**Table: band gaps of crystals of space group C2/m**

The table below lists the band gaps of 11 crystals of space group C2/m, calculated with PBEsol+D3(BJ) in GPAW. Structural relaxation was done beforehand, with r2SCAN. Note the mean atomic mass column: it comes straight from the formula rather than from the calculations.

| crystal | band gap (eV) | mean atomic mass (u) |
|---|---|---|
| In2O3 | 0.741 | 55.5 |
| Al2O3 | 4.655 | 20.4 |
| Cd4SeS3 | 0.000 | 78.1 |
| AlInO3 | 2.341 | 38.0 |
| RbAuI3 | 0.724 | 132.6 |
| KAu3S2 | 1.172 | 115.7 |
| Na6ZnGe2 | 0.000 | 38.7 |
| RbAuCl3 | 0.784 | 77.8 |
| Cs3P2BrCl8 | 2.043 | 58.9 |
| CuAu3Sn4 | 0.000 | 141.2 |
| Ga2O3 | 2.279 | 37.5 |

The series Al2O3 4.655 eV, Ga2O3 2.279 eV, In2O3 0.741 eV differs in one element only, taken successively down its group. Along it, the band gap falls each time. There is a general tendency for the mean atomic mass to fall as the band gap rises: a larger band gap mostly goes with a lower mean atomic mass. Compare KAu3S2 with Na6ZnGe2: KAu3S2 has the larger band gap (1.172 eV against 0.000 eV) but the higher mean atomic mass (115.7 u against 38.7 u). For the 4 crystals that contain oxygen, the mean band gap comes to 2.504 eV. For all other crystals it is 0.675 eV.